## Calculated mean nearest-neighbour distance, electron affinity and ionisation energy of films with (110) faces

The table lists the mean nearest-neighbour distance, electron affinity and ionisation energy of 10 films with (110) faces. All values were calculated with PBE in VASP.

\begin{tabular}{lrrrrr}
\hline
crystal & crystal structure & film & mean nearest-neighbour distance (Å) & electron affinity (eV) & ionisation energy (eV) \\
\hline
CaO(110) & rock salt & 8.6 Å & 2.32 & 1.55 & 3.53 \\
BaTe(110) & rock salt & 22.6 Å & 3.48 & 2.67 & 3.96 \\
YNbO4(110) & C2/c & 14.4 Å & 1.95 & 1.94 & 5.49 \\
AlAs(110) & zinc blende & 4.0 Å & 2.41 & 3.70 & 5.63 \\
AlP(110) & zinc blende & 17.4 Å & 2.37 & 4.52 & 5.71 \\
CdS(110) & zinc blende & 16.8 Å & 2.53 & 4.63 & 6.00 \\
Y2Si2SeO6(110) & – & 11 Å, Se at the surface & 1.79 & 2.53 & 6.45 \\
TiO2(110) & – & 10 Å, O at the surface & 1.90 & 6.03 & 7.38 \\
ScAsO4(110) & I4\_1/amd & 9.7 Å & 1.79 & 4.69 & 7.87 \\
GeSnO4(110) & I4\_1md & 7.0 Å & 1.91 & 6.31 & 7.99 \\
\hline
\end{tabular}

The data show a tendency for the electron affinity and the ionisation energy to move together. A crystal with a larger electron affinity mostly has a higher ionisation energy. AlAs(110) runs against this tendency when compared with Y2Si2SeO6(110). Its electron affinity is larger, with 3.70 eV as opposed to 2.53 eV. Its ionisation energy, however, is lower, with 5.63 eV as opposed to 6.45 eV. The electron affinity is almost identical for CdS(110) (4.63 eV) and ScAsO4(110) (4.69 eV). The ionisation energy, by contrast, is 6.00 eV for CdS(110) and 7.87 eV for ScAsO4(110).